# Computed formation energy and Poisson's ratio for a set of crystals of three elements

Calculated values of formation energy and Poisson's ratio are given for 10 crystals of three elements. All calculations were carried out in SIESTA at the LDA level.

```
crystal,formation energy (eV/atom),Poisson's ratio
TaSnSe4 (P2/m),-0.547,0.27
In4SbP3 (P-43m),-0.133,0.31
VFeSb (half-Heusler),-0.217,0.34
Y3BiCl12 (Im-3m),-2.127,0.33
AlGaSe3 (R32),-0.677,0.31
Li12Bi3Sb (Pm-3m),-0.637,0.18
CaSn3Te4 (Pm-3m),-0.654,0.27
Sn2SbI (P-6m2),-0.319,0.30
Al2NiRu (P4/mmm),-0.730,0.26
GaInSe2 (R3m),-0.514,0.27
```

No tendency linking the Poisson's ratio to the formation energy could be identified from these data. The lowest Poisson's ratio was calculated for Li12Bi3Sb, 0.18, whereas VFeSb reaches the highest Poisson's ratio in the set, 0.34.